## Crystals that contain aluminium: calculated band gaps

We computed the band gaps of 10 crystals that contain aluminium with SCAN in VASP 6.6.1. The values are listed below. Before these calculations, the structures were relaxed with a different method, PBEsol. The mean atomic mass in the table is not a result of the calculations. It follows directly from the chemical formula.

```
crystal     structure  band gap (eV)  mean atomic mass (u)
Hf4Al2CN        P-3m1            0.0                  99.2
Eu2Al3Ga         R-3m            0.0                  75.8
AlBSbN            R3m            0.0                  43.4
Y2Sc2AlN5         R3m            0.5                  36.5
CaAlPbBiO6      F-43m            0.8                  57.9
ScAlInN3           Cm            2.4                  38.1
Al3InN4            Pm            2.6                  31.5
Zn2Al3InO8         Cm            2.7                  32.5
Al2BN3           P3m1            3.6                  17.8
AlGaO3            R32            4.8                  28.9
```

For the 3 crystals that contain oxygen, the mean band gap comes to 2.8 eV. The other crystals give a mean of 1.3 eV. In most cases, a higher mean atomic mass goes together with a smaller band gap. A comparison of CaAlPbBiO6 with AlBSbN runs against this tendency: CaAlPbBiO6 has a higher mean atomic mass (57.9 u against 43.4 u), and yet its band gap, 0.8 eV, is larger than the 0.0 eV of AlBSbN.